Table of elastic constant C33, band gap and mean nearest-neighbour distance for crystals of space group R3

This entry covers 11 crystals of space group R3. Their elastic constant C33, band gap and mean nearest-neighbour distance come from PBEsol calculations run in the unnamed code.

| crystal | C33 (GPa) | band gap (eV) | mean nearest-neighbour distance (Å) |
|---|---|---|---|
| AlIn3O6 | 240.16 | 1.7 | 1.9956 |
| Hg6Se5S | 82.88 | 0.0 | 2.6049 |
| Mg2TiGeSe6 | 86.71 | 0.0 | 2.5393 |
| Y2GaInO6 | 212.05 | 3.3 | 2.0727 |
| ScGaO3 | 232.14 | 4.0 | 1.9768 |
| ScGa2InO6 | 284.87 | 2.8 | 1.9761 |
| LuGaO3 | 215.33 | 3.1 | 2.0125 |
| SiBPN4 | 356.90 | 4.1 | 1.4976 |
| MgSc2HfO6 | 245.80 | 4.6 | 2.0423 |
| La4Y2O9 | 142.71 | 3.9 | 2.3256 |
| Mg2TiSnO6 | 240.74 | 3.2 | 1.9722 |

The mean nearest-neighbour distance mostly falls as the elastic constant C33 rises. It does not hold for MgSc2HfO6 and ScGaO3. Here the crystal with the higher elastic constant C33, MgSc2HfO6 (245.80 GPa against 232.14 GPa), is also the one whose mean nearest-neighbour distance is larger (2.0423 Å against 1.9768 Å). With PBEsol, calculated band gaps tend to come out smaller than measured values.